I used MACE with MACE-MPA-0+D3(BJ) to calculate the elastic constant C44 and elastic constant C11 of the 9 crystals of space group R-3m in this table. I did not calculate the mean atomic mass. It is fixed by the formula of each crystal.

| crystal | mean atomic mass (u) | C44 (GPa) | C11 (GPa) |
|---|---|---|---|
| YSc4N5 | 33.9 | 160.9 | 395.8 |
| Al2AsCNO | 28.5 | 71.3 | 266.3 |
| NaCoO2 | 28.5 | 60.4 | 221.0 |
| TaAgN2 | 79.2 | 34.2 | 322.2 |
| AlGaAg2O4 | 47.1 | 25.5 | 252.5 |
| La2GeCl2 | 84.3 | 11.7 | 70.0 |
| La2GeI2 | 120.8 | 8.9 | 53.5 |
| La2GeBr2 | 102.1 | 4.1 | 53.6 |
| Cu3AgO2 | 55.1 | 1.1 | 108.7 |

Of all entries, YSc4N5 comes out with the highest elastic constant C44 (160.9 GPa). The lowest elastic constant C44 is that of Cu3AgO2, at 1.1 GPa. As a rule in this table, a higher elastic constant C44 goes together with a higher elastic constant C11.

La2GeI2 and Cu3AgO2 go against this. La2GeI2 has the higher elastic constant C44 of the two, 8.9 GPa compared with 1.1 GPa, but its elastic constant C11, 53.5 GPa, is lower than the 108.7 GPa of Cu3AgO2. I split the table: the 3 crystals that contain nitrogen average 88.8 GPa in elastic constant C44, the remaining ones 18.6 GPa.